For 10 crystals that contain platinum, the table gives density of states near the Fermi level, volume per atom and density. The values come from PBE calculations that I run in VASP.

```json
[
  {"crystal": "CuPt7", "structure": "Fm-3m", "DOS within 0.2 eV of the Fermi level (states/eV per atom)": 1.3, "volume per atom (Å³)": 15.2, "density (g/cm³)": 19.52},
  {"crystal": "InPt6As", "structure": "P4/mmm", "DOS within 0.2 eV of the Fermi level (states/eV per atom)": 0.7, "volume per atom (Å³)": 16.3, "density (g/cm³)": 17.33},
  {"crystal": "CoCuPt", "structure": "P6_3/mmc", "DOS within 0.2 eV of the Fermi level (states/eV per atom)": 1.3, "volume per atom (Å³)": 13.3, "density (g/cm³)": 13.24},
  {"crystal": "PtIrSi2", "structure": "P2_1/m", "DOS within 0.2 eV of the Fermi level (states/eV per atom)": 0.1, "volume per atom (Å³)": 14.9, "density (g/cm³)": 12.34},
  {"crystal": "Mn2Co3Pt3", "structure": "P-4m2", "DOS within 0.2 eV of the Fermi level (states/eV per atom)": 1.4, "volume per atom (Å³)": 13.3, "density (g/cm³)": 13.63},
  {"crystal": "ZnPt6Si", "structure": "P4/mmm", "DOS within 0.2 eV of the Fermi level (states/eV per atom)": 0.7, "volume per atom (Å³)": 15.0, "density (g/cm³)": 17.52},
  {"crystal": "AlCuPt2", "structure": "P4/mmm", "DOS within 0.2 eV of the Fermi level (states/eV per atom)": 0.2, "volume per atom (Å³)": 14.1, "density (g/cm³)": 14.14},
  {"crystal": "AgPt2Ru", "structure": "P3m1", "DOS within 0.2 eV of the Fermi level (states/eV per atom)": 1.2, "volume per atom (Å³)": 15.7, "density (g/cm³)": 15.89},
  {"crystal": "MnFeNi3Pt3", "structure": "P-4m2", "DOS within 0.2 eV of the Fermi level (states/eV per atom)": 0.7, "volume per atom (Å³)": 13.3, "density (g/cm³)": 13.64},
  {"crystal": "FeNi2Pt", "structure": "Pmm2", "DOS within 0.2 eV of the Fermi level (states/eV per atom)": 0.8, "volume per atom (Å³)": 12.5, "density (g/cm³)": 12.25}
]
```

The density and the volume per atom mostly go together. A higher density usually comes with a larger volume per atom. Against this tendency, MnFeNi3Pt3 has a higher density than PtIrSi2 (13.64 g/cm³ against 12.34 g/cm³) and yet a smaller volume per atom (13.3 Å³ against 14.9 Å³).

CuPt7 and InPt6As break the trend too: CuPt7 has the higher density (19.52 g/cm³ against 17.33 g/cm³), yet its volume per atom of 15.2 Å³ is smaller than the 16.3 Å³ of InPt6As. I use density equals mean atomic mass over volume per atom, with the mass in u, the volume in Å³ and a factor of 1.6605 to reach g/cm³. FeNi2Pt has the smallest volume per atom, 12.5 Å³, and InPt6As the largest, 16.3 Å³. PBE usually gives volumes slightly larger than measured, and so densities slightly too low.